Calculated elastic constant C13 and volume per atom of crystals that contain cobalt

This page collects calculated elastic constant C13 and volume per atom for 7 crystals that contain cobalt. The calculations were carried out in the unnamed code at the PBE level.

| crystal | C13 (GPa) | volume per atom (Å³) |
|---|---|---|
| Ti2MnCo (P4/mmm) | 97.7 | 13.11 |
| InFe2Co4Sb (R-3m) | 98.5 | 13.48 |
| V2MnCoSb2 (R3m) | 119.8 | 16.41 |
| Al2CoRh (P4/mmm) | 124.5 | 12.60 |
| ZnFe2Co (P4/mmm) | 145.4 | 11.99 |
| Fe2CoPd (P4/mmm) | 150.0 | 12.73 |
| MnFe6Co (P4/mmm) | 154.7 | 11.37 |

In general, the volume per atom is smaller where the elastic constant C13 is higher. An exception is found for V2MnCoSb2 and Ti2MnCo: the elastic constant C13 of V2MnCoSb2 is higher (119.8 GPa against 97.7 GPa), yet its volume per atom is larger (16.41 Å³ against 13.11 Å³). Averaged over the 4 crystals that contain iron, the elastic constant C13 is 137.2 GPa. For the remaining crystals, the average is 114.0 GPa.